For 8 crystals of three elements, we calculated the maximum atomic spin moment, Fermi velocity and degree of spin polarisation near the Fermi level with AM05, using Quantum ESPRESSO. The results are collected in the table below. The calculations start from structures that had been relaxed with PBEsol.

```
crystal  structure  max. spin moment of an atom (μB)  mean Fermi velocity (×10⁵ m/s)  degree of spin polarisation (%)
Cu2AgRu      I-4m2                              0.26                           1.645                            14.84
AlRhRu        Pmmm                              0.34                           2.995                             2.14
MgCoO2      P4/mmm                              1.32                           2.684                            73.64
MgCrO2      P4/mmm                              1.51                           2.791                            55.71
CrFeTe2      P-3m1                              2.88                           3.685                            61.44
CrCoTe2      P-3m1                              3.05                           2.804                            13.85
FeNiPd2       P2/m                              3.07                           3.034                            69.46
MnCrTe2      P-3m1                              3.60                           3.197                             4.16
```

In general, the maximum atomic spin moment is larger where the Fermi velocity is higher, with some exceptions. An example that departs from the trend is AlRhRu. Its Fermi velocity of 2.995 ×10⁵ m/s lies above the 2.791 ×10⁵ m/s of MgCrO2, yet its maximum atomic spin moment is smaller: 0.34 μB against 1.51 μB. The highest Fermi velocity in the table belongs to CrFeTe2 (3.685 ×10⁵ m/s), and the lowest to Cu2AgRu (1.645 ×10⁵ m/s).